## The net spin moments per atom of selected crystals that contain selenium, as calculated

For 10 crystals that contain selenium, we report the net spin moments per atom as obtained from calculations with r2SCAN, run in the unnamed code. The geometries come from an earlier relaxation with PBE and were kept as they were for the present calculations. The column with the mean atomic mass is taken from the formula of each crystal rather than from the calculations.

\begin{tabular}{lrr}
\hline
crystal & mean atomic mass (u) & net moment per atom (μB) \\
\hline
MnHgSe2 (R3m) & 103.37 & 1.250 \\
SrEuSe2 (P4/mmm) & 99.38 & 1.750 \\
FeAuSeO (P4/nmm) & 86.95 & 0.000 \\
LiErSe2 (R-3m) & 83.04 & 0.750 \\
MnSe2 (Fd-3m) & 70.96 & 1.001 \\
NiCu2Se3 (P-6m2) & 70.45 & 0.186 \\
VCrSe4 (Imma) & 69.80 & 0.569 \\
CaMn2Se4 (spinel) & 66.55 & 1.143 \\
CaMnSe2 (I4\_1/amd) & 63.24 & 0.000 \\
MgMnSe2 (R3m) & 59.30 & 1.250 \\
\hline
\end{tabular}

MnSe2 and NiCu2Se3 have nearly the same mean atomic mass, 70.96 u and 70.45 u, but clearly different net spin moments per atom, 1.001 μB and 0.186 μB. The net spin moments per atom do not follow the mean atomic masses in any clear way across this set.